**Crystals of space group P4/mmm compared by elastic constant C33, elastic constant C12 and elastic constant C13**

The elastic constant C33, elastic constant C12 and elastic constant C13 of 14 crystals of space group P4/mmm were calculated with MACE-MPA-0, using MACE, and are collected in the table.

| crystal | C33 (GPa) | C12 (GPa) | C13 (GPa) |
|---|---|---|---|
| CrMoC2 | 515.4 | 268.1 | 215.11 |
| Fe2Ni9Pt | 303.6 | 172.2 | 168.55 |
| TiFePd6 | 241.9 | 141.9 | 136.05 |
| FePd | 236.3 | 74.1 | 135.35 |
| Al2RhMo | 184.2 | 87.2 | 124.10 |
| TaCrN2 | 474.3 | 298.2 | 119.02 |
| Al2Pt | 228.5 | 46.1 | 99.13 |
| LiGaO2 | 454.6 | 76.7 | 96.07 |
| Mn6PtRuN2 | 273.4 | 79.6 | 90.08 |
| Al5Co | 128.0 | 70.8 | 74.30 |
| Ca2Co2O5 | 137.5 | 160.8 | 64.87 |
| KLaRu2Se6 | 139.6 | 55.0 | 52.78 |
| La2Ti2TeO5 | 144.8 | 136.9 | 29.66 |
| Pb4Te2SeS | 89.2 | 38.7 | 15.04 |

CrMoC2 has the highest elastic constant C33 in the table (515.4 GPa) and Pb4Te2SeS the lowest (89.2 GPa). The elastic constant C33 and the elastic constant C13 tend to rise together. LiGaO2 and FePd go against this: LiGaO2 has the higher elastic constant C33 (454.6 GPa against 236.3 GPa), yet its elastic constant C13 is lower (96.07 GPa against 135.35 GPa).